The electron affinity, band gap and ionisation energy given below for 6 films that contain hafnium were obtained from PBE calculations performed with SIESTA 5.4.2. Structural relaxation had been carried out with PBEsol before the present calculations.

```
crystal         crystal structure   film  electron affinity (eV)  band gap (eV)  ionisation energy (eV)
HfGeTe4(110)               Cmc2_1  3.8 Å                     3.7           1.18                    4.92
HfZnO3(11-20)                 R3c  7.9 Å                     3.1           3.07                    6.15
HfTiO4(001)                  P2_1  5.1 Å                     1.7           2.87                    4.56
Sr2HfTiO6(100)               I4/m  5.6 Å                     1.4           3.59                    5.03
KLaHf2O6(100)               I-42m  5.7 Å                     1.1           3.88                    4.97
Li2HfF6(10-10)              P-31m  8.6 Å                     0.9           7.70                    8.64
```

Li2HfF6(10-10) shows the largest band gap of all entries, 7.70 eV. At the other end of the range lies HfGeTe4(110), with 1.18 eV. In most cases, a crystal whose electron affinity is larger has a band gap that is smaller. HfZnO3(11-20) and HfTiO4(001) depart from this trend: HfZnO3(11-20) has the larger electron affinity (3.1 eV against 1.7 eV), yet its band gap is larger (3.07 eV against 2.87 eV).